### C-axis lattice thermal conductivity at 300 K and lattice parameter a of crystals with the wurtzite structure: calculated values

Below are calculated values of c-axis lattice thermal conductivity at 300 K and lattice parameter a for 8 crystals with the wurtzite structure. All calculations used PET-OMat-S+D3(BJ) in UPET 0.3.1.

```
crystal	c-axis lattice thermal conductivity at 300 K (W/(m K))	a (Å)
MgSe	18.42	4.2059
CdS	14.29	4.1530
GaAs	31.57	4.0066
GaP	99.13	3.8385
InN	124.34	3.5564
ZnO	54.41	3.2622
BP	374.45	3.1710
SiC	441.42	3.0705
```

Of all entries, SiC has the highest c-axis lattice thermal conductivity at 300 K (441.42 W/(m K)). The lowest belongs to CdS (14.29 W/(m K)). Sorting by c-axis lattice thermal conductivity at 300 K shows a tendency: a higher c-axis lattice thermal conductivity at 300 K is usually paired with a smaller lattice parameter a. Compare MgSe and CdS. The c-axis lattice thermal conductivity at 300 K is 18.42 W/(m K) for MgSe and 14.29 W/(m K) for CdS, and the lattice parameter a is 4.2059 Å for MgSe and 4.1530 Å for CdS. The crystal with the higher c-axis lattice thermal conductivity at 300 K thus has the larger lattice parameter a, against the tendency.